**Density and volume per atom of crystals of two elements**

This file holds density and volume per atom for 15 crystals of two elements. The values come from rev-vdW-DF2 calculations run in VASP 6.6.1. The mean atomic mass is given by the formula of each crystal. It is not a result of the calculations.

```
crystal,structure,density (g/cm³),volume per atom (Å³),mean atomic mass (u)
BN,P6_3/mmc,2.33,8.83,12.4
TiO2,P4_2/mnm,4.21,10.51,26.6
AlP,CsCl type,3.16,15.21,29.0
ScF3,ReO3 type,2.55,16.59,25.5
GeS,Pnma,4.17,20.83,52.3
TaSe2,CdI2 type,8.61,21.78,113.0
BeTe,zinc blende,5.04,22.52,68.3
CuTe,Pmmn,6.99,22.71,95.6
SnS2,CdI2 type,4.37,23.14,60.9
MoTe2,P6_3/mmc,7.68,25.31,117.0
CdS,wurtzite,4.69,25.58,72.2
HfTe2,CdI2 type,8.07,29.74,144.6
InSe,R3m,5.38,29.89,96.9
EuS,zinc blende,4.58,33.32,92.0
PbTe,rock salt,8.04,34.57,167.4
```

The largest volume per atom belongs to PbTe (34.57 Å³). The smallest volume per atom belongs to BN (8.83 Å³). In most cases, the volume per atom is larger where the mean atomic mass is higher. This is a tendency, not a rule. TaSe2 is an exception. Its mean atomic mass is higher than that of CdS (113.0 u against 72.2 u). Yet its volume per atom is smaller: 21.78 Å³ against 25.58 Å³.